This table brings together the mean nearest-neighbour distance, minimum optical phonon frequency, formation energy and maximum zone-centre phonon frequency without LO shift of 19 crystals that contain titanium. The numbers come from calculations with HSE06 in the unnamed plane-wave code.

```json
[
  {"crystal": "TiZn2GeO6", "structure": "R3", "mean nearest-neighbour distance (Å)": 1.89, "min. optical phonon at Γ (cm⁻¹)": 111, "formation energy (eV/atom)": -2.0429, "max. phonon at Γ, no LO shift (cm⁻¹)": 787},
  {"crystal": "ScTiN2", "structure": "R-3m", "mean nearest-neighbour distance (Å)": 2.15, "min. optical phonon at Γ (cm⁻¹)": 231, "formation energy (eV/atom)": -1.9679, "max. phonon at Γ, no LO shift (cm⁻¹)": 647},
  {"crystal": "Ti3AsO2", "structure": "P-3m1", "mean nearest-neighbour distance (Å)": 2.20, "min. optical phonon at Γ (cm⁻¹)": 137, "formation energy (eV/atom)": -1.7008, "max. phonon at Γ, no LO shift (cm⁻¹)": 440},
  {"crystal": "TiS", "structure": "NiAs type", "mean nearest-neighbour distance (Å)": 2.46, "min. optical phonon at Γ (cm⁻¹)": 260, "formation energy (eV/atom)": -1.5475, "max. phonon at Γ, no LO shift (cm⁻¹)": 355},
  {"crystal": "TiAlPt2", "structure": "P4/mmm", "mean nearest-neighbour distance (Å)": 2.67, "min. optical phonon at Γ (cm⁻¹)": 80, "formation energy (eV/atom)": -1.1017, "max. phonon at Γ, no LO shift (cm⁻¹)": 364},
  {"crystal": "TiV2N", "structure": "P4/nmm", "mean nearest-neighbour distance (Å)": 2.09, "min. optical phonon at Γ (cm⁻¹)": 74, "formation energy (eV/atom)": -0.9857, "max. phonon at Γ, no LO shift (cm⁻¹)": 644},
  {"crystal": "ZrTiC2", "structure": "P-3m1", "mean nearest-neighbour distance (Å)": 2.25, "min. optical phonon at Γ (cm⁻¹)": 111, "formation energy (eV/atom)": -0.9491, "max. phonon at Γ, no LO shift (cm⁻¹)": 720},
  {"crystal": "Ti7TaC4", "structure": "R3m", "mean nearest-neighbour distance (Å)": 2.09, "min. optical phonon at Γ (cm⁻¹)": 166, "formation energy (eV/atom)": -0.7862, "max. phonon at Γ, no LO shift (cm⁻¹)": 761},
  {"crystal": "TiGeP2O", "structure": "Cc", "mean nearest-neighbour distance (Å)": 1.98, "min. optical phonon at Γ (cm⁻¹)": 79, "formation energy (eV/atom)": -0.7711, "max. phonon at Γ, no LO shift (cm⁻¹)": 771},
  {"crystal": "Ti2WSi2", "structure": "P4/mbm", "mean nearest-neighbour distance (Å)": 2.46, "min. optical phonon at Γ (cm⁻¹)": 95, "formation energy (eV/atom)": -0.7414, "max. phonon at Γ, no LO shift (cm⁻¹)": 501},
  {"crystal": "ZrTi3Ge2", "structure": "I4mm", "mean nearest-neighbour distance (Å)": 2.69, "min. optical phonon at Γ (cm⁻¹)": 118, "formation energy (eV/atom)": -0.6915, "max. phonon at Γ, no LO shift (cm⁻¹)": 342},
  {"crystal": "TiSi", "structure": "NiAs type", "mean nearest-neighbour distance (Å)": 2.65, "min. optical phonon at Γ (cm⁻¹)": 174, "formation energy (eV/atom)": -0.5397, "max. phonon at Γ, no LO shift (cm⁻¹)": 438},
  {"crystal": "TiV2C", "structure": "Cmcm", "mean nearest-neighbour distance (Å)": 2.20, "min. optical phonon at Γ (cm⁻¹)": 190, "formation energy (eV/atom)": -0.5168, "max. phonon at Γ, no LO shift (cm⁻¹)": 565},
  {"crystal": "TiCo2Si2", "structure": "I4/mmm", "mean nearest-neighbour distance (Å)": 2.30, "min. optical phonon at Γ (cm⁻¹)": 172, "formation energy (eV/atom)": -0.4596, "max. phonon at Γ, no LO shift (cm⁻¹)": 566},
  {"crystal": "TiNi3", "structure": "Cu3Au type", "mean nearest-neighbour distance (Å)": 2.52, "min. optical phonon at Γ (cm⁻¹)": 186, "formation energy (eV/atom)": -0.4077, "max. phonon at Γ, no LO shift (cm⁻¹)": 275},
  {"crystal": "Ti2InW", "structure": "P4/mmm", "mean nearest-neighbour distance (Å)": 2.77, "min. optical phonon at Γ (cm⁻¹)": 122, "formation energy (eV/atom)": -0.2080, "max. phonon at Γ, no LO shift (cm⁻¹)": 306},
  {"crystal": "Ti2In", "structure": "P6_3/mmc", "mean nearest-neighbour distance (Å)": 2.76, "min. optical phonon at Γ (cm⁻¹)": 70, "formation energy (eV/atom)": -0.1501, "max. phonon at Γ, no LO shift (cm⁻¹)": 282},
  {"crystal": "Ti5Cu3", "structure": "P4/mmm", "mean nearest-neighbour distance (Å)": 2.71, "min. optical phonon at Γ (cm⁻¹)": 85, "formation energy (eV/atom)": -0.0604, "max. phonon at Γ, no LO shift (cm⁻¹)": 309},
  {"crystal": "TiCu3", "structure": "Fm-3m", "mean nearest-neighbour distance (Å)": 2.56, "min. optical phonon at Γ (cm⁻¹)": 148, "formation energy (eV/atom)": 0.0096, "max. phonon at Γ, no LO shift (cm⁻¹)": 267}
]
```

Crystals with a higher formation energy mostly have a lower maximum zone-centre phonon frequency without LO shift, though the trend is not strict. Not every crystal fits, though. TiGeP2O has a formation energy of -0.7711 eV/atom against -1.7008 eV/atom for Ti3AsO2, but its maximum zone-centre phonon frequency without LO shift, at 771 cm⁻¹, is higher than the 440 cm⁻¹ of Ti3AsO2. TiCo2Si2 and TiS break the pattern as well: TiCo2Si2 has the higher formation energy (-0.4596 eV/atom against -1.5475 eV/atom), yet its maximum zone-centre phonon frequency without LO shift is higher than that of TiS (566 cm⁻¹ against 355 cm⁻¹). For the 3 entries that contain oxygen, the mean formation energy comes to -1.5049 eV/atom, while the remaining crystals average -0.6940 eV/atom. TiCu3 stands out with the highest formation energy in the table (0.0096 eV/atom), and TiZn2GeO6 has the lowest formation energy (-2.0429 eV/atom).